The maximum shift of a host atom and outward shift of the neighbours given here for 7 point defects in crystals that contain germanium are calculated values (r2SCAN, GPAW).

| crystal | crystal structure | defect | max. shift of a host atom (Å) | mean outward shift of neighbours (Å) |
|---|---|---|---|---|
| SiGe | Ama2 | Ge vacancy (next to 3 Ge and 1 Si), cell of 31 atoms | 0.3 | −0.261 |
| Si5GeN8 | Pm | N vacancy (site 2 of 8), cell of 27 atoms | 0.2 | −0.075 |
| SiGe3O8 | Immm | O vacancy (site 1 of 3), cell of 35 atoms | 0.2 | −0.051 |
| Si3Ge3N8 | C2 | N vacancy (site 4 of 4), cell of 27 atoms | 0.1 | −0.047 |
| SiGe5N8 | Pm | Si-on-Ge antisite (site 5 of 5), cell of 28 atoms | 0.1 | −0.080 |
| SiGe2 | Pmn2_1 | Ge vacancy (next to 4 Si), cell of 23 atoms | 2.2 | −0.614 |
| Ge4Te3S | Pm | Ge-on-Te antisite (site 3 of 3), cell of 32 atoms | 0.6 | −0.263 |

With some exceptions, the crystals with a larger outward shift of the neighbours are those with a smaller maximum shift of a host atom. Compared with the Si-on-Ge antisite in SiGe5N8, the O vacancy in SiGe3O8 has a larger outward shift of the neighbours (−0.051 Å against −0.080 Å) and nevertheless a larger maximum shift of a host atom (0.2 Å against 0.1 Å). The 3 crystals that contain nitrogen have a mean maximum shift of a host atom of 0.1 Å, compared with 0.8 Å for the others.